For 6 single layers, the electron affinity, band gap and ionisation energy were calculated with revPBE, using Quantum ESPRESSO, and are listed in the table. All geometries had been relaxed with PBE+D3(BJ) prior to the calculations reported here.

| crystal | electron affinity (eV) | band gap (eV) | ionisation energy (eV) |
|---|---|---|---|
| WS2 | 3.656 | 1.9 | 5.6 |
| Sb2S3 | 4.917 | 0.8 | 5.7 |
| GaInSeS | 4.344 | 1.4 | 5.8 |
| MoS2 | 4.038 | 1.8 | 5.8 |
| HfS2 | 4.986 | 1.3 | 6.3 |
| NiO2 | 6.737 | 1.2 | 8.0 |

On the whole, the electron affinity and the ionisation energy rise together: a larger electron affinity mostly goes with a higher ionisation energy. The trend does not hold for Sb2S3 and MoS2. Although Sb2S3 has a larger electron affinity (4.917 eV versus 4.038 eV), its ionisation energy is lower, at 5.7 eV compared with 5.8 eV. Of all entries, WS2 shows the lowest ionisation energy, 5.6 eV, while NiO2 shows the highest, 8.0 eV.